**Density, density of states near the Fermi level and mean nearest-neighbour distance of crystals that contain silicon**

Density, density of states near the Fermi level and mean nearest-neighbour distance were calculated for 10 crystals that contain silicon with HSE06 in the unnamed code and are collected below. The mean atomic mass column comes from the formula, not from the calculations. Calculations like these say nothing about whether each crystal can actually be made. Some of them exist only on paper.

```
crystal,density (g/cm³),DOS within 0.2 eV of the Fermi level (states/eV per atom),mean atomic mass (u),mean nearest-neighbour distance (Å)
TiWSiC3 (P3m1),6.8,0.28,49.3,1.9447
TiNb2SiC4 (P3m1),5.0,0.34,38.7,1.9872
Cu2SiSnP4 (I-4),4.2,0.40,49.7,2.2935
CoSi2 (fluorite),5.1,0.26,38.4,2.2935
ZrNiSi2 (Pmn2_1),6.0,0.20,51.5,2.4379
Pt2Si (I4/mmm),15.1,0.20,139.4,2.4651
TiTaSi3Ge (C2),7.3,0.19,64.3,2.5455
Cu3Si (I4/mmm),7.6,0.19,54.7,2.5655
HfTiSi3Ge (C2),6.9,0.28,63.9,2.5982
SrZnSi (P6_3/mmc),4.2,0.13,60.4,2.7785
```

Of all entries, SrZnSi has the largest mean nearest-neighbour distance and TiWSiC3 the smallest (2.7785 Å and 1.9447 Å). In most rows a higher mean atomic mass goes with a larger mean nearest-neighbour distance. Pt2Si vs SrZnSi: the mean atomic mass of Pt2Si is higher (139.4 u vs 60.4 u), its mean nearest-neighbour distance smaller (2.4651 Å vs 2.7785 Å). Contrary to the trend. TiWSiC3 and CoSi2 also go against the trend: TiWSiC3 has the higher mean atomic mass (49.3 u vs. 38.4 u), but its mean nearest-neighbour distance is smaller (1.9447 Å vs. 2.2935 Å).